## Calculated mean nearest-neighbour distance and band gap of films that contain indium

For 7 films that contain indium, the table gives the mean nearest-neighbour distance and band gap as we calculate them with PW91, using SIESTA 5.4.2.

```
crystal              crystal structure                     film  mean nearest-neighbour distance (Å)  band gap (eV)
InBi(110)                            –  10 Å, Bi at the surface                                2.961            0.2
In2BiAs(110)                         –  10 Å, As at the surface                                2.792            0.2
GaIn2Sb3(010)                     Imm2                   13.8 Å                                2.775            0.3
In2BiN(110)                          –   10 Å, N at the surface                                2.329            0.0
In2PN(11-20)                      P3m1                    7.8 Å                                2.252            0.7
Sc2Ga5In3N10(11-20)                  –   8 Å, Sc at the surface                                1.981            1.4
TaInO4(010)                       P2/c                    5.8 Å                                1.951            2.6
```

The mean nearest-neighbour distance tends to fall as the band gap rises: where the band gap is larger, the mean nearest-neighbour distance is mostly smaller. InBi(110) and In2BiN(110) go against this tendency: InBi(110) has the larger band gap (0.2 eV against 0.0 eV), yet its mean nearest-neighbour distance is larger, 2.961 Å against 2.329 Å. TaInO4(010) gives the smallest mean nearest-neighbour distance we find in this table, 1.951 Å, while InBi(110) gives the largest mean nearest-neighbour distance, 2.961 Å.